# Maximum atomic spin moment and band gap on the k-point mesh of crystals of four elements from calculation

For 12 crystals of four elements, the maximum atomic spin moment and band gap on the k-point mesh listed here were calculated with r2SCAN, using VASP 6.6.1. The crystal structures had been relaxed with PBE+U before these calculations. Gaps under 0.1 eV are given as zero. As for the mean atomic mass, it follows from the formula and involves no calculation.

| crystal | structure | max. spin moment of an atom (μB) | mean atomic mass (u) | gap on the k-point mesh (eV) |
|---|---|---|---|---|
| Ba2CoSeO6 | I4/mmm | 2.59 | 50.9 | 0.00 |
| Ba5V3Cr2O14 | P1 | 1.87 | 48.6 | 0.42 |
| Mn4Pb2O9F2 | C2/m | 2.92 | 48.0 | 0.00 |
| BaSr3V2O9 | P6_3/mmc | 0.00 | 43.1 | 2.12 |
| Rb2FeGe2O6 | C222_1 | 3.59 | 42.5 | 0.22 |
| TiMn2Ag6F18 | P-3m1 | 3.02 | 42.5 | 1.04 |
| RbMnSe2O6 | P6_3mc | 3.95 | 39.4 | 0.00 |
| Rb2Ni2Si2O7 | P-31m | 1.72 | 35.1 | 3.06 |
| Cr4Co3AgO12 | Im-3 | 2.65 | 34.2 | 0.00 |
| Rb2MnC2O6 | Fdd2 | 4.54 | 31.4 | 3.29 |
| K3Ca2VO6 | Fddd | 0.00 | 28.7 | 2.25 |
| Li6V2MnF18 | P1 | 2.82 | 20.0 | 0.00 |

No clear connection between the band gap on the k-point mesh and the mean atomic mass appears in these data.